Table of effective hole mass, minimum direct gap, formation energy and effective electron mass for crystals of space group R3m

For 11 crystals of space group R3m, the effective hole mass, minimum direct gap, formation energy and effective electron mass given below were calculated with LDA using CP2K 2026.2.

| crystal | hole mass (mₑ) | minimum direct gap (eV) | formation energy (eV/atom) | electron mass (mₑ) |
|---|---|---|---|---|
| Al5Sb4As | 0.2 | 0.538 | -0.236 | 0.126 |
| Mg3Cd5Te6Se2 | 0.3 | 0.560 | -0.579 | 0.116 |
| Mg3Zn5Te6Se2 | 0.3 | 0.781 | -0.613 | 0.157 |
| Al5SbAs2P2 | 0.3 | 0.786 | -0.451 | 0.330 |
| Ga3BP4 | 0.2 | 0.799 | -0.255 | 0.261 |
| ScAl2In2N5 | 0.7 | 1.266 | -1.077 | 0.217 |
| BAsN2 | 1.6 | 1.305 | -0.272 | 0.789 |
| ScInN2 | 0.9 | 1.459 | -1.098 | 0.212 |
| Sc3InSe3S3 | 0.6 | 1.468 | -1.570 | 0.554 |
| MoS2 | 0.6 | 1.845 | -1.109 | 0.587 |
| Al4GaP5 | 0.3 | 2.110 | -0.596 | 0.325 |

Al4GaP5 has the largest minimum direct gap in the table, at 2.110 eV, and Al5Sb4As the smallest, at 0.538 eV. In most cases the effective electron mass is larger where the minimum direct gap is larger.

ScInN2 departs from this: its minimum direct gap is larger than that of Al5SbAs2P2 (1.459 eV against 0.786 eV), yet its effective electron mass is smaller (0.212 mₑ against 0.330 mₑ). The minimum direct gap of ScInN2 (1.459 eV) is close to that of Sc3InSe3S3 (1.468 eV), while the effective electron mass is 0.212 mₑ and 0.554 mₑ respectively.

Such calculations leave open whether every one of these crystals can be made, and some are known only on paper.